Data on crystals that contain cadmium: minimum direct gaps

Listed here are 13 crystals that contain cadmium together with their minimum direct gaps, which were computed with WC using FLEUR. Before these calculations, all structures were relaxed with PBE. The mean atomic mass needs no calculation of the crystal and is obtained from the formula alone.

```
crystal    structure  mean atomic mass (u)  minimum direct gap (eV)
Al2CdS4       spinel                  42.1                    2.354
Zn3CdS4         P3m1                  54.6                    1.367
Cd2SeS        Pmn2_1                  84.0                    0.507
ZnCd3S4        P-43m                  66.4                    1.040
Lu2CdS4       spinel                  84.4                    1.003
MgCdTe2        I-42d                  98.0                    1.329
CdSnF6           R-3                  43.1                    3.830
Cd6Se5S         P3m1                  91.8                    0.431
ZnCd2S3        I-4m2                  64.4                    1.063
MgCdSn2O6         R3                  47.0                    1.616
MgCdTe2        P-4m2                  98.0                    1.252
AlInCdO4        Imma                  45.5                    1.331
Cd4SeS3         Pmm2                  78.1                    0.661
```

At one end of the range stands CdSnF6, whose minimum direct gap of 3.830 eV is the largest in the table, and at the other end Cd6Se5S, with 0.431 eV. There is a general tendency for the mean atomic mass to be lower in crystals whose minimum direct gap is larger.

This is not without exceptions. MgCdTe2 (I-42d), whose minimum direct gap of 1.329 eV is larger than that of Cd4SeS3 (0.661 eV), has a mean atomic mass of 98.0 u, which is higher than the 78.1 u of Cd4SeS3. Although the minimum direct gap of MgCdTe2 (I-42d) (1.329 eV) is almost equal to that of AlInCdO4 (1.331 eV), their mean atomic masses differ markedly, at 98.0 u and 45.5 u. A mean minimum direct gap of 0.533 eV is found for the 3 crystals that contain selenium, against 1.619 eV for all other entries.